Computed elastic constant C44 and volume per atom of crystals that contain tellurium

The following table gives the elastic constant C44 and volume per atom for 9 crystals that contain tellurium. These values come from rev-vdW-DF2 calculations carried out in VASP 6.6.1.

```
crystal,C44 (GPa),volume per atom (Å³)
PtTe2 (CdI2 type),34,25.090
MoTe2 (P6_3/mmc),21,25.349
WTe2 (R3m),17,25.676
NbWTe4 (P-6m2),20,25.992
Al2TeSe (P6_3mc),8,28.234
ZrTe2 (CdI2 type),19,29.738
HfTe2 (CdI2 type),17,29.772
ScSiTe3 (P-31m),11,30.201
InGeTe3 (P-31m),9,31.915
```

Where the volume per atom is larger, the elastic constant C44 is usually lower. Compared with Al2TeSe, HfTe2 has a larger volume per atom (29.772 Å³ against 28.234 Å³) but a higher elastic constant C44 (17 GPa against 8 GPa), contrary to the trend.